Poisson's ratio, mean nearest-neighbour distance and density for crystals of space group C2/m that contain oxygen: calculated values

For 12 crystals of space group C2/m that contain oxygen, the Poisson's ratio, mean nearest-neighbour distance and density were calculated with SevenNet-0, using SevenNet, and are collected in the following table. The mean atomic mass in the table was not calculated but follows from the formula of each crystal.

```
crystal,mean atomic mass (u),Poisson's ratio,mean nearest-neighbour distance (Å),density (g/cm³)
ScFeAu2O4,69.8,0.3885,2.07,8.52
Lu2AlGaO6,54.3,0.2853,1.99,8.04
LuNiAg2O4,64.2,0.3933,2.08,7.58
In2Ag3BiO6,71.5,0.4008,2.15,7.23
HfTi2WO8,48.8,0.3622,2.00,6.94
MgZn2SnO4,42.2,0.3502,2.14,5.77
Ta2SO4,65.4,0.3482,1.98,5.10
Fe2Sb2O7,42.5,0.3332,1.95,4.83
Ca2ZrRuO6,36.8,0.3298,2.09,4.82
Ge2OF5,32.0,0.3372,1.85,4.38
Li3Al2GaO6,20.0,0.2568,1.98,3.87
MgTiO3,24.0,0.3057,1.87,3.34
```

Where the mean atomic mass is higher, the Poisson's ratio is mostly higher too. Against this tendency, Lu2AlGaO6 has a higher mean atomic mass than Ge2OF5 (54.3 u against 32.0 u) and still a lower Poisson's ratio (0.2853 against 0.3372). The Poisson's ratio is highest for In2Ag3BiO6 (0.4008) and lowest for Li3Al2GaO6 (0.2568).